**Films that contain nickel: maximum atomic spin moment, density of states near the Fermi level and work function**

The table lists the maximum atomic spin moment, density of states near the Fermi level and work function of 11 films that contain nickel, calculated with PBEsol in SIESTA. The calculations used crystal structures that had been relaxed beforehand with PBE.

```
crystal          crystal structure    film  max. spin moment of an atom (μB)  DOS within 0.2 eV of the Fermi level (states/eV per atom)  work function (eV)
Ni2Cu3(001)                   Immm  19.0 Å                               0.4                                                        1.0                 4.1
Ni3Pt(100)                    C2/m  12.7 Å                               0.7                                                        1.7                 5.3
NiPd(11-20)                   R-3m   5.4 Å                               1.0                                                        1.9                 4.6
CoNiCu(010)                   Imm2   3.6 Å                               1.8                                                        1.3                 4.6
Fe4Ni(010)                    Fmmm   4.0 Å                               2.8                                                        1.2                 4.5
FeNi(101)                   P4/mmm  16.5 Å                               2.9                                                        0.8                 4.8
Fe2CoNi(110)                  Pmmm   4.1 Å                               2.9                                                        1.0                 4.7
Fe3CoNi2(010)                 C2/m   7.2 Å                               3.0                                                        1.1                 4.4
Fe3Co2Ni(11-20)              P-3m1   8.0 Å                               3.0                                                        0.9                 4.6
FeNi3(111)              Cu3Au type   6.1 Å                               3.0                                                        0.9                 5.0
MnNiSb(110)           half-Heusler  10.4 Å                               4.1                                                        0.4                 4.3
```

In this table, the work function and the density of states near the Fermi level show no clear relation. Ni3Pt(100) has the largest work function in the table, 5.3 eV, and Ni2Cu3(001) has the smallest, 4.1 eV.